# Band gaps of crystals of three elements

This entry collects band gaps of 11 crystals of three elements. We calculated everything with N12-SX, using VASP. Structures come from an earlier relaxation with HSE06. The column for mean atomic mass is just taken from the formula, no calculation involved.

```
crystal   structure  band gap (eV)  mean atomic mass (u)
LaTaO4       Cmc2_1            5.2                  64.0
AlCuO2     P6_3/mmc            3.6                  30.6
Rb2PtCl6      Fm-3m            3.5                  64.3
V2CuO6          P-1            3.5                  29.0
Mg2CdSe3         Cc            3.0                  66.3
Nb2MoO8        Cmm2            2.8                  37.3
Mg4VO5         I4/m            2.8                  22.8
MgGeP2        I-42d            2.3                  39.7
GeSiC2        P-4m2            2.3                  31.2
GeSnC2        P-4m2            2.2                  53.8
BaSbO3          R-3            1.7                  61.4
```

LaTaO4 comes out with the largest band gap, 5.2 eV. The smallest band gap belongs to BaSbO3, at 1.7 eV. Sorting by band gap leaves the mean atomic mass column without any clear trend. If we group the 3 crystals that contain germanium on their own, their band gap averages 2.3 eV. The others average 3.3 eV.